Crystals that contain indium: longitudinal speed of sound and elastic constant C44

Calculated longitudinal speed of sound and elastic constant C44 (method PBEsol, code VASP 6.6.1) are tabulated for 10 crystals that contain indium.

| crystal | longitudinal speed of sound (km/s) | C44 (GPa) |
|---|---|---|
| GaInAg2Te4 (I-4) | 3.37 | 22 |
| ZnIn2Se4 (I-4) | 3.30 | 25 |
| InNi3Bi (P-6m2) | 4.24 | 44 |
| Sc2Al2InN5 (R-3m) | 8.90 | 137 |
| In4Sb3P (P-4m2) | 3.74 | 29 |
| YGaInN3 (P3m1) | 6.14 | 77 |
| YAlInN3 (P3m1) | 7.02 | 92 |
| Al2GaInP4 (P-42m) | 6.28 | 56 |
| ScAlIn2O6 (P4/mmm) | 6.43 | 37 |
| AlIn2P3 (P3m1) | 5.42 | 31 |

Where the elastic constant C44 is higher, the longitudinal speed of sound is usually higher too. Compare YGaInN3 and ScAlIn2O6: elastic constant C44 77 GPa and 37 GPa, longitudinal speed of sound 6.14 km/s and 6.43 km/s. Despite the higher elastic constant C44, YGaInN3 has the lower longitudinal speed of sound. The highest elastic constant C44 belongs to Sc2Al2InN5 and the lowest elastic constant C44 to GaInAg2Te4. Of the entries, 3 contain nitrogen. Their mean elastic constant C44 is 102 GPa, compared with 35 GPa for the remainder.